Fermi velocity and density of states near the Fermi level for a set of crystals of the CsCl type

This section reports Fermi velocity and density of states near the Fermi level of 7 crystals of the CsCl type, computed with WC in Elk. The crystal structures had been relaxed with r2SCAN before these calculations.

| crystal | mean Fermi velocity (×10⁵ m/s) | DOS within 0.2 eV of the Fermi level (states/eV per atom) |
|---|---|---|
| ThLa | 3.313 | 2.249 |
| LaCd | 3.043 | 1.380 |
| LaZn | 4.068 | 1.066 |
| CuPd | 2.992 | 1.006 |
| LaAl | 4.278 | 0.435 |
| AlPd | 9.751 | 0.319 |
| ZnCu | 12.888 | 0.246 |

The Fermi velocity and the density of states near the Fermi level broadly move in opposite directions: a higher Fermi velocity usually comes with a lower density of states near the Fermi level. The tendency does not hold for ThLa compared with CuPd. With a higher Fermi velocity (3.313 ×10⁵ m/s, against 2.992 ×10⁵ m/s for CuPd), ThLa has a higher density of states near the Fermi level, 2.249 states/eV per atom against 1.006 states/eV per atom.

Averaged over the 4 crystals that contain lanthanum, the Fermi velocity is 3.675 ×10⁵ m/s, against 8.544 ×10⁵ m/s for the remaining crystals. ZnCu has the highest Fermi velocity in this set (12.888 ×10⁵ m/s). The lowest value is that of CuPd (2.992 ×10⁵ m/s).